## Point defects in crystals that contain zinc: distance to the site's neighbours, substitution energy and maximum gap near the Fermi level

For 6 point defects in crystals that contain zinc, distance to the site's neighbours, substitution energy and maximum gap near the Fermi level were calculated with r2SCAN using the unnamed code. The results are given below.

```json
[
  {"crystal": "Cu2ZnSnSe4", "crystal structure": "I-42m", "defect": "Y-doped, cell of 32 atoms", "mean distance to neighbours (Å)": 2.71, "substitution energy (eV)": -3.0, "max. gap near the Fermi level (eV)": 0.282},
  {"crystal": "Cu2ZnSnS4", "crystal structure": "I-4", "defect": "Y-doped, cell of 32 atoms", "mean distance to neighbours (Å)": 2.59, "substitution energy (eV)": -3.3, "max. gap near the Fermi level (eV)": 0.626},
  {"crystal": "Mg2ZnCdO4", "crystal structure": "P3m1", "defect": "P-doped, cell of 32 atoms", "mean distance to neighbours (Å)": 2.31, "substitution energy (eV)": 4.2, "max. gap near the Fermi level (eV)": 1.007},
  {"crystal": "MgZn2O3", "crystal structure": "P3m1", "defect": "Ag-doped, cell of 48 atoms", "mean distance to neighbours (Å)": 2.20, "substitution energy (eV)": 4.2, "max. gap near the Fermi level (eV)": 1.260},
  {"crystal": "ZnSiP2", "crystal structure": "I-42d", "defect": "Ge-doped, cell of 32 atoms", "mean distance to neighbours (Å)": 2.32, "substitution energy (eV)": 0.5, "max. gap near the Fermi level (eV)": 1.554},
  {"crystal": "Zn2SiO4", "crystal structure": "I-42d", "defect": "In-doped, cell of 42 atoms", "mean distance to neighbours (Å)": 2.13, "substitution energy (eV)": 1.8, "max. gap near the Fermi level (eV)": 2.882}
]
```

Of all entries, Y-doped Cu2ZnSnSe4 has the largest distance to the site's neighbours, 2.71 Å, and In-doped Zn2SiO4 the smallest, 2.13 Å. In general, where the maximum gap near the Fermi level is larger, the distance to the site's neighbours is smaller. Compare Ge-doped ZnSiP2 (maximum gap near the Fermi level 1.554 eV, distance to the site's neighbours 2.32 Å) with P-doped Mg2ZnCdO4 (maximum gap near the Fermi level 1.007 eV, distance to the site's neighbours 2.31 Å). Here the crystal with the larger maximum gap near the Fermi level has the larger distance to the site's neighbours. Averaged over the 3 crystals that contain oxygen, the distance to the site's neighbours is 2.21 Å. Averaged over the rest, it is 2.54 Å. All defects are treated as neutral, with energies given for exchange of atoms with the pure elements.